## Computed maximum zone-centre phonon frequency without LO shift and formation energy for crystals that contain tin

Below: maximum zone-centre phonon frequency without LO shift and formation energy for 7 crystals that contain tin, as calculated with MACE-MPA-0 in MACE.

| crystal | max. phonon at Γ, no LO shift (cm⁻¹) | formation energy (eV/atom) |
|---|---|---|
| Lu2MgSnO6 (P4/mmm) | 911 | −2.4843 |
| TaAlSn2O6 (P4/mmm) | 648 | −2.2621 |
| KAlSn2O6 (P4/mmm) | 810 | −1.4704 |
| Cd2CuSnO4 (Pmm2) | 449 | −1.0125 |
| Mg2Sn (antifluorite) | 199 | −0.1893 |
| CoNi3Cu2Sn6 (P-3m1) | 223 | −0.1363 |
| Co3Au3Sn2 (Amm2) | 215 | 0.1529 |

- The highest maximum zone-centre phonon frequency without LO shift in the table was found for Lu2MgSnO6, at 911 cm⁻¹. The lowest maximum zone-centre phonon frequency without LO shift was that of Mg2Sn, at 199 cm⁻¹.
- The table showed a tendency for the maximum zone-centre phonon frequency without LO shift to be lower in crystals whose formation energy was higher.
- Against this tendency, the maximum zone-centre phonon frequency without LO shift of KAlSn2O6 (810 cm⁻¹) was higher than that of TaAlSn2O6 (648 cm⁻¹), even though KAlSn2O6 had the higher formation energy (−1.4704 eV/atom against −2.2621 eV/atom).